**Films that contain niobium: mean nearest-neighbour distance, work function and density of states near the Fermi level**

The table lists the mean nearest-neighbour distance, work function and density of states near the Fermi level of 10 films that contain niobium, calculated with PBEsol in VASP 6.6.1.

```
crystal           crystal structure                     film  mean nearest-neighbour distance (Å)  work function (eV)  DOS within 0.2 eV of the Fermi level (states/eV per atom)
ZrNb2CN2(001)                I4/mmm                    6.7 Å                               2.1570                2.84                                                        0.3
HfTaNbSi6(001)                    –  13 Å, Hf at the surface                               2.5839                3.57                                                        0.6
ScNbC2(11-20)                  R-3m                    7.9 Å                               2.1546                3.82                                                        0.4
HfNbCN(11-20)                  P3m1                    6.2 Å                               2.0933                3.85                                                        0.6
TaNb3N4(11-20)                P-6m2                    5.9 Å                               2.0595                3.94                                                        0.7
Ta2NbW3Si3(010)                   –   9 Å, Nb at the surface                               2.5337                3.98                                                        0.9
NbMoN2(11-20)                 P-6m2                    4.4 Å                               2.0162                4.09                                                        0.7
Nb3Si3GeAs2(100)                  –  10 Å, Ge at the surface                               2.5659                4.56                                                        0.6
Ta2NbMo3(010)                     –  14 Å, Nb at the surface                               2.7147                4.64                                                        0.8
NbS2(100)                    rutile                    9.0 Å                               2.3681                5.47                                                        0.9
```

A higher density of states near the Fermi level mostly goes with a larger work function in this table. The tendency does not hold for TaNb3N4(11-20) and Nb3Si3GeAs2(100): TaNb3N4(11-20) has the higher density of states near the Fermi level, 0.7 states/eV per atom against 0.6 states/eV per atom, but a smaller work function, 3.94 eV against 4.56 eV.